Crystals that contain sulfur: densities of states near the Fermi level

This entry covers 11 crystals that contain sulfur. Their densities of states near the Fermi level were calculated with r2SCAN, using VASP. All calculations start from structures that had been relaxed with PBE. The mean atomic mass is not a calculated result. It follows from the formula.

```
crystal    structure  mean atomic mass (u)  DOS within 0.2 eV of the Fermi level (states/eV per atom)
SrNiSO          Pmmm                  48.6                                                       0.29
BaRuSO2       P4/mmm                  60.5                                                       0.31
CuPbSO          Pmmm                  79.7                                                       0.33
Sr2TaS2O2       Imm2                  64.6                                                       0.39
Sr2RuS2O2       Imm2                  53.2                                                       0.43
TaVS5           I4mm                  56.0                                                       0.57
CdCuS2           R3m                  60.0                                                       0.58
WS3        ReO3 type                  70.0                                                       0.62
YbTlSeS          R3m                 122.1                                                       0.63
NiS        NiAs type                  45.4                                                       0.65
BaPbSO6        F-43m                  52.5                                                       1.32
```

The density of states near the Fermi level is highest for BaPbSO6, with 1.32 states/eV per atom. It is lowest for SrNiSO, with 0.29 states/eV per atom. Knowing the mean atomic mass of a crystal in this table says little about its density of states near the Fermi level. Averaged over the 3 crystals that contain strontium, the density of states near the Fermi level is 0.37 states/eV per atom. Averaged over all others, it is 0.63 states/eV per atom.